Listed here are 6 crystals that contain mercury together with their band gap, entropy at 298 K and heat capacity at 300 K. The values were computed with PBEsol in VASP 6.6.1.

```
crystal   structure  band gap (eV)  entropy at 298 K (J/(K·mol of atoms))  isobaric heat capacity at 300 K (J/(K·mol of atoms))
NaHg2        P6/mmm           0.00                                   52.9                                                  26.8
CdHg3Te4      P-43m           0.00                                   51.7                                                  24.5
ZnHg3S4       P-43m           0.00                                   40.0                                                  23.3
Cd3HgS4       P-43m           0.58                                   38.1                                                  23.2
HgAl2Se4        I-4           1.45                                   36.4                                                  23.1
Rb2HgO2      I4/mmm           2.12                                   39.8                                                  23.5
```

Although ZnHg3S4 and Rb2HgO2 are close in entropy at 298 K, at 40.0 J/(K·mol of atoms) and 39.8 J/(K·mol of atoms), their band gap is 0.00 eV and 2.12 eV respectively. A higher entropy at 298 K mostly goes together with a smaller band gap in this table. Against the tendency, Rb2HgO2 shows a higher entropy at 298 K than Cd3HgS4 (39.8 J/(K·mol of atoms) against 38.1 J/(K·mol of atoms)) together with a larger band gap (2.12 eV against 0.58 eV).